## Table of maximum shift of a host atom, defect formation energy and gap between filled and empty levels for selenium vacancies

Below are the maximum shift of a host atom, defect formation energy and gap between filled and empty levels for 9 selenium vacancies. All values were calculated with PBEsol using VASP.

```
crystal   crystal structure                                                                defect  max. shift of a host atom (Å)  defect formation energy (eV)  gap between filled and empty levels (eV)
Hg4Te3Se              P-43m                                          Se vacancy, cell of 31 atoms                          2.824                           1.4                                      0.02
Cu3PSe4              Pmn2_1                            Se vacancy (site 3 of 3), cell of 31 atoms                          0.758                           1.6                                      0.13
Sn4Se3S5                R3m                                          Se vacancy, cell of 23 atoms                          0.583                           1.4                                      0.00
Mg2SeS                   Cm                            Se vacancy (site 2 of 3), cell of 35 atoms                          0.374                           3.8                                      1.87
BeSe               wurtzite  Se vacancy, −3% biaxial strain in the (0001) plane, cell of 35 atoms                          0.298                           4.4                                      2.29
ZnSe2                  Pa-3                                          Se vacancy, cell of 23 atoms                          0.255                           0.4                                      0.74
Sn3TeSe2              P-3m1                                          Se vacancy, cell of 23 atoms                          0.164                           2.2                                      0.00
Pb4TeSe3               R-3m                            Se vacancy (site 1 of 2), cell of 31 atoms                          0.140                           2.2                                      0.00
Sb2Se3                    –                     Se vacancy (3-fold site), sheet, cell of 34 atoms                          0.122                           1.3                                      0.36
```

The defect formation energy ranges from 0.4 eV for the Se vacancy in ZnSe2 to 4.4 eV for the Se vacancy in BeSe. Comparing the defect formation energy with the gap between filled and empty levels does not reveal any clear pattern here.

Each defect is neutral, and its energy is counted for atoms exchanged with the pure elements.